**Calculated values of volume per atom, band gap, formation energy and density across crystals that contain oxygen**

The table below collects the volume per atom, band gap, formation energy and density for 8 crystals that contain oxygen. Every value comes from an r2SCAN calculation carried out in VASP 6.6.1.

```
crystal            structure  volume per atom (Å³)  band gap (eV)  formation energy (eV/atom)  density (g/cm³)
Ca2ZrO4               I4/mmm                14.429           3.62                       −3.37              3.9
ZrCdO3      cubic perovskite                13.821           0.00                       −2.42              6.0
LaTiRuSnO6             F-43m                12.173           0.00                       −2.39              6.9
Nb3MoO8                 Cmmm                11.748           0.00                       −2.65              5.9
Ag2Sb8O21               C2/m                11.542           0.00                       −1.26              7.1
Zr2HfO6               I4/mmm                10.875           3.93                       −3.78              7.8
ZrHfTi2O8               Amm2                10.488           2.81                       −3.49              6.5
HfO2                    Pnma                 9.771           3.94                       −3.81             11.9
```

- In general, the band gap runs against the formation energy: where the formation energy is higher, the band gap is usually smaller.
- One departure from this trend is Ca2ZrO4: its formation energy of −3.37 eV/atom is higher than that of ZrHfTi2O8 (−3.49 eV/atom), yet its band gap, 3.62 eV, is larger than the 2.81 eV of ZrHfTi2O8.
- Splitting the table into the 3 crystals that contain hafnium and all others gives mean band gaps of 3.56 eV and 0.72 eV, respectively.